### Density of states near the Fermi level and net spin moment per atom for a set of crystals of four elements

With r2SCAN+rVV10 in VASP, the density of states near the Fermi level and net spin moment per atom were calculated for 10 crystals of four elements. The table collects the results. Before these calculations, the crystal structures had been relaxed with PBE+D3(BJ). The mean atomic mass is not a result of the calculations. It follows directly from the chemical formula.

| crystal | structure | DOS within 0.2 eV of the Fermi level (states/eV per atom) | net moment per atom (μB) | mean atomic mass (u) |
|---|---|---|---|---|
| V2TeSeS2 | P3m1 | 0.469 | 0.40 | 62.10 |
| VBiAs2Cl2 | Pm | 0.216 | 0.33 | 80.11 |
| Co3Ni2Si3Ge2 | Cmmm | 0.326 | 0.26 | 52.37 |
| ZrV2Se5S | P3m1 | 0.394 | 0.23 | 68.89 |
| VSnSe2S2 | P3m1 | 0.358 | 0.17 | 65.29 |
| TiVSeS3 | P3m1 | 0.162 | 0.16 | 45.66 |
| TaVSe2S2 | P3m1 | 0.435 | 0.14 | 75.66 |
| VGaSe2S2 | P2/m | 0.441 | 0.10 | 57.12 |
| VGaSe2S2 | Pm | 0.403 | 0.10 | 57.12 |
| ReWTe2S2 | Pm | 0.412 | 0.03 | 114.89 |

Knowing the density of states near the Fermi level of a crystal here says little about its net spin moment per atom.

These results say nothing about whether each crystal can be made. A number of them exist only on paper.